The table lists the density, mean nearest-neighbour distance and band gap of 18 crystals of space group R-3m, which we calculate with PBE+D3 in SIESTA 5.4.2. We take the mean atomic mass from the formula, so it does not depend on the calculations. Calculations with PBE+D3 usually give band gaps below the measured values.

```json
[
  {"crystal": "Sb2Te3", "density (g/cm³)": 6.292, "mean nearest-neighbour distance (Å)": 3.074, "mean atomic mass (u)": 125.26, "band gap (eV)": 0.0},
  {"crystal": "InAgO2", "density (g/cm³)": 6.885, "mean nearest-neighbour distance (Å)": 2.134, "mean atomic mass (u)": 63.67, "band gap (eV)": 0.2},
  {"crystal": "Sb2TeSe2", "density (g/cm³)": 5.949, "mean nearest-neighbour distance (Å)": 2.927, "mean atomic mass (u)": 105.81, "band gap (eV)": 0.2},
  {"crystal": "Sb2S3", "density (g/cm³)": 4.587, "mean nearest-neighbour distance (Å)": 2.747, "mean atomic mass (u)": 67.94, "band gap (eV)": 0.2},
  {"crystal": "Mg8As4Br3Cl", "density (g/cm³)": 3.526, "mean nearest-neighbour distance (Å)": 2.742, "mean atomic mass (u)": 48.08, "band gap (eV)": 0.6},
  {"crystal": "Mg2AsCl", "density (g/cm³)": 3.046, "mean nearest-neighbour distance (Å)": 2.718, "mean atomic mass (u)": 39.75, "band gap (eV)": 0.6},
  {"crystal": "Mg2AsBr", "density (g/cm³)": 3.684, "mean nearest-neighbour distance (Å)": 2.752, "mean atomic mass (u)": 50.86, "band gap (eV)": 0.6},
  {"crystal": "Mg8As4BrCl3", "density (g/cm³)": 3.212, "mean nearest-neighbour distance (Å)": 2.722, "mean atomic mass (u)": 42.52, "band gap (eV)": 0.6},
  {"crystal": "K4ZnAs2", "density (g/cm³)": 2.428, "mean nearest-neighbour distance (Å)": 2.913, "mean atomic mass (u)": 53.09, "band gap (eV)": 0.8},
  {"crystal": "K4CdP2", "density (g/cm³)": 2.196, "mean nearest-neighbour distance (Å)": 2.913, "mean atomic mass (u)": 47.25, "band gap (eV)": 0.9},
  {"crystal": "AgBiO2", "density (g/cm³)": 7.693, "mean nearest-neighbour distance (Å)": 2.163, "mean atomic mass (u)": 87.21, "band gap (eV)": 0.9},
  {"crystal": "NaBiS2", "density (g/cm³)": 5.067, "mean nearest-neighbour distance (Å)": 2.880, "mean atomic mass (u)": 74.02, "band gap (eV)": 1.5},
  {"crystal": "LiAgF2", "density (g/cm³)": 5.151, "mean nearest-neighbour distance (Å)": 2.048, "mean atomic mass (u)": 38.20, "band gap (eV)": 1.8},
  {"crystal": "CdI2", "density (g/cm³)": 5.574, "mean nearest-neighbour distance (Å)": 3.016, "mean atomic mass (u)": 122.07, "band gap (eV)": 2.1},
  {"crystal": "B6Sb", "density (g/cm³)": 4.218, "mean nearest-neighbour distance (Å)": 1.832, "mean atomic mass (u)": 26.66, "band gap (eV)": 2.2},
  {"crystal": "B6P", "density (g/cm³)": 2.554, "mean nearest-neighbour distance (Å)": 1.776, "mean atomic mass (u)": 13.69, "band gap (eV)": 2.4},
  {"crystal": "LiAgCl2", "density (g/cm³)": 4.006, "mean nearest-neighbour distance (Å)": 2.631, "mean atomic mass (u)": 46.43, "band gap (eV)": 2.7},
  {"crystal": "NaAlO2", "density (g/cm³)": 3.580, "mean nearest-neighbour distance (Å)": 2.043, "mean atomic mass (u)": 20.49, "band gap (eV)": 5.0}
]
```

Sb2Te3 has the largest mean nearest-neighbour distance in the table (3.074 Å), and B6P has the smallest mean nearest-neighbour distance (1.776 Å). The mean nearest-neighbour distance and the mean atomic mass follow a common tendency, with a larger mean nearest-neighbour distance generally going with a higher mean atomic mass. The tendency does not hold for K4CdP2 and AgBiO2. With a mean nearest-neighbour distance of 2.913 Å, K4CdP2 exceeds AgBiO2 (2.163 Å) in this respect, but its mean atomic mass of 47.25 u is lower than that of AgBiO2, which is 87.21 u. Another exception involves Mg8As4BrCl3 and InAgO2. The mean nearest-neighbour distance of Mg8As4BrCl3 is larger, at 2.722 Å compared with 2.134 Å, but its mean atomic mass of 42.52 u is lower than the 63.67 u of InAgO2. Close agreement in mean nearest-neighbour distance, 2.927 Å for Sb2TeSe2 and 2.913 Å for K4CdP2, comes with a clear difference in mean atomic mass, 105.81 u and 47.25 u.